### Crystals of four elements: elastic constant C11, formation energy and mean nearest-neighbour distance from calculation

For 11 crystals of four elements, the elastic constant C11, formation energy and mean nearest-neighbour distance were calculated with PET-MAD-S 1.6 in UPET, and the table gathers the results.

```
crystal	C11 (GPa)	formation energy (eV/atom)	mean nearest-neighbour distance (Å)
Li4InAuSn2 (R-3m)	89.05	-0.3896	2.781
Li2PbSbP (P4mm)	62.19	-0.1914	2.686
Zr3Nb3C2N4 (P4mm)	375.49	-1.3950	2.225
Y2ScAlN4 (R3m)	311.99	-1.7620	2.281
Al2GaBAs4 (P3m1)	141.72	-0.2775	2.313
BaCd2AsP (P4mm)	78.37	-0.6541	2.769
BaPbCl2F2 (R-3m)	52.31	-2.5605	2.827
HfBN2Cl (I-4m2)	156.21	-1.3849	1.788
Cd3Hg2SeS4 (R3m)	75.54	-0.5830	2.566
Mg2Cd4HgSe7 (R3m)	73.53	-0.8911	2.622
MgCu5Se3S3 (P3m1)	102.43	-0.4427	2.284
```

The highest elastic constant C11 in the table belongs to Zr3Nb3C2N4, at 375.49 GPa, and the lowest elastic constant C11 to BaPbCl2F2, at 52.31 GPa. Sorting the table by elastic constant C11 reveals a broad trend: crystals with a higher elastic constant C11 mostly have a smaller mean nearest-neighbour distance. The rule does not hold for every pair. Li4InAuSn2 has a higher elastic constant C11 than Mg2Cd4HgSe7 (89.05 GPa against 73.53 GPa), yet a larger mean nearest-neighbour distance (2.781 Å against 2.622 Å). Splitting the table helps: the 3 entries that contain nitrogen average 281.23 GPa in elastic constant C11, the remaining ones 84.39 GPa.